Here you will find 10 ruthenium-doped crystals, each with its gap between filled and empty levels and maximum atomic spin moment. None of these values are measured. They come from PBEsol calculations run in VASP.

```
crystal     crystal structure                                                                 defect  gap between filled and empty levels (eV)  max. spin moment of an atom (μB)
MgMn4O6                   P-1                                             Ru-doped, cell of 33 atoms                                     0.313                              4.12
V2Mn2O7                  C2/m                                             Ru-doped, cell of 33 atoms                                     0.000                              4.12
TiVAl2O6                  R-3                                             Ru-doped, cell of 40 atoms                                     0.000                              2.11
LiNbF6                    R-3                                             Ru-doped, cell of 32 atoms                                     1.386                              2.06
LaTaO4                 Cmc2_1                                             Ru-doped, cell of 24 atoms                                     0.462                              1.85
ZnS                    P6_3mc                                             Ru-doped, cell of 48 atoms                                     0.000                              1.18
NaRhO2                   R-3m  Ru-doped, +0.75% biaxial strain in the (0001) plane, cell of 28 atoms                                     0.124                              0.63
YVO4                 I4_1/amd                                             Ru-doped, cell of 36 atoms                                     0.000                              0.60
TaNbO5                 Pmc2_1                                             Ru-doped, cell of 28 atoms                                     0.070                              0.57
AlGa2In2P5                R3m                                             Ru-doped, cell of 30 atoms                                     0.000                              0.40
```

Knowing the maximum atomic spin moment of a crystal in this table tells you little about its gap between filled and empty levels.